# Calculated density of states near the Fermi level and degree of spin polarisation near the Fermi level of crystals of two elements

For 6 crystals of two elements, the density of states near the Fermi level and degree of spin polarisation near the Fermi level were calculated with revTPSS, using VASP, and are collected in the following table.

| crystal | structure | DOS within 0.2 eV of the Fermi level (states/eV per atom) | degree of spin polarisation (%) |
|---|---|---|---|
| CrSb | NiAs type | 0.5 | 29.83 |
| Fe3As | Pm-3n | 0.6 | 43.32 |
| CrN | rock salt | 0.9 | 75.29 |
| BeCo | CsCl type | 0.9 | 55.87 |
| CoPd | WC type | 1.0 | 71.66 |
| CoPt | CsCl type | 1.3 | 85.63 |

A tendency can be seen for the degree of spin polarisation near the Fermi level to be higher where the density of states near the Fermi level is higher. Against this tendency, CoPd has a higher density of states near the Fermi level than CrN (1.0 states/eV per atom against 0.9 states/eV per atom) and still a lower degree of spin polarisation near the Fermi level (71.66 % against 75.29 %). The highest density of states near the Fermi level in the table is found for CoPt (1.3 states/eV per atom), and the lowest for CrSb (0.5 states/eV per atom).